I ran PET-OMat-S calculations in UPET for 8 films that contain iron, and the table collects the resulting surface energy and mean nearest-neighbour distance.

| crystal | crystal structure | film | surface energy (J/m²) | mean nearest-neighbour distance (Å) |
|---|---|---|---|---|
| CeFeSi(100) | P4/nmm | 6.1 Å | 1.334 | 2.4494 |
| AlGaFe3(10-11) | R-3m | 4.2 Å | 1.709 | 2.4228 |
| FeNiGe2(010) | Pmn2_1 | 16.4 Å | 1.821 | 2.3713 |
| Fe3Pt(111) | Cu3Au type | 6.4 Å | 1.964 | 2.5981 |
| Fe3Ni(110) | Fm-3m | 4.0 Å | 2.148 | 2.4052 |
| Fe3CoNiPd(010) | Cm | 5.4 Å | 2.182 | 2.4350 |
| FeCo2NiB2(110) | Fmm2 | 3.6 Å | 2.339 | 1.9606 |
| FeCo2Ni(100) | I-4m2 | 5.2 Å | 2.546 | 2.4642 |

The highest surface energy in the table belongs to FeCo2Ni(100), at 2.546 J/m², and the lowest to CeFeSi(100), at 1.334 J/m². Here the mean nearest-neighbour distance and the surface energy appear to go their own ways. With a mean nearest-neighbour distance of 2.4494 Å for CeFeSi(100) and 2.4642 Å for FeCo2Ni(100), the two are nearly alike in that respect. Their surface energies, 1.334 J/m² and 2.546 J/m², are not.